Table of mean nearest-neighbour distance and formation energy for crystals that contain titanium

Each row is one of 17 crystals that contain titanium. The columns hold mean nearest-neighbour distance and formation energy. The values come from PET-MAD-S 1.6 calculations run in UPET 0.3.1.

```json
[
  {"crystal": "TiSiC2 (P3m1)", "mean nearest-neighbour distance (Å)": 1.92, "formation energy (eV/atom)": -0.275},
  {"crystal": "Ti3AlN4 (P-43m)", "mean nearest-neighbour distance (Å)": 1.93, "formation energy (eV/atom)": -1.533},
  {"crystal": "TiMoN (I4_1md)", "mean nearest-neighbour distance (Å)": 2.03, "formation energy (eV/atom)": -0.974},
  {"crystal": "HfTi3N4 (P-6m2)", "mean nearest-neighbour distance (Å)": 2.15, "formation energy (eV/atom)": -1.885},
  {"crystal": "HfTi3N4 (R-3m)", "mean nearest-neighbour distance (Å)": 2.15, "formation energy (eV/atom)": -1.958},
  {"crystal": "Ti8SeC2S (C222)", "mean nearest-neighbour distance (Å)": 2.16, "formation energy (eV/atom)": -0.587},
  {"crystal": "TiTa2C3 (P-3m1)", "mean nearest-neighbour distance (Å)": 2.21, "formation energy (eV/atom)": -0.873},
  {"crystal": "HfTi3Si4 (P2_1/m)", "mean nearest-neighbour distance (Å)": 2.49, "formation energy (eV/atom)": -0.803},
  {"crystal": "TiMo2Si6 (C222)", "mean nearest-neighbour distance (Å)": 2.52, "formation energy (eV/atom)": -0.459},
  {"crystal": "TiTaSi4 (P2/c)", "mean nearest-neighbour distance (Å)": 2.52, "formation energy (eV/atom)": -0.507},
  {"crystal": "Ti2SeS (Imm2)", "mean nearest-neighbour distance (Å)": 2.52, "formation energy (eV/atom)": -1.468},
  {"crystal": "HfTiCu2Ge2 (Cmmm)", "mean nearest-neighbour distance (Å)": 2.56, "formation energy (eV/atom)": -0.507},
  {"crystal": "TiAl4W (Amm2)", "mean nearest-neighbour distance (Å)": 2.66, "formation energy (eV/atom)": -0.272},
  {"crystal": "TiMo3 (P4/mmm)", "mean nearest-neighbour distance (Å)": 2.73, "formation energy (eV/atom)": -0.121},
  {"crystal": "TiGa (P4/mmm)", "mean nearest-neighbour distance (Å)": 2.80, "formation energy (eV/atom)": -0.539},
  {"crystal": "TiAl (R-3m)", "mean nearest-neighbour distance (Å)": 2.84, "formation energy (eV/atom)": -0.230},
  {"crystal": "HfTi2 (C2/m)", "mean nearest-neighbour distance (Å)": 2.95, "formation energy (eV/atom)": 0.116}
]
```

The mean nearest-neighbour distances mostly follow the formation energies. A crystal with a higher formation energy usually has a larger mean nearest-neighbour distance. TiSiC2 and Ti2SeS are one exception to this. The formation energy of TiSiC2 is higher (-0.275 eV/atom against -1.468 eV/atom). Its mean nearest-neighbour distance is smaller (1.92 Å against 2.52 Å). The mean nearest-neighbour distance ranges from 1.92 Å for TiSiC2 to 2.95 Å for HfTi2.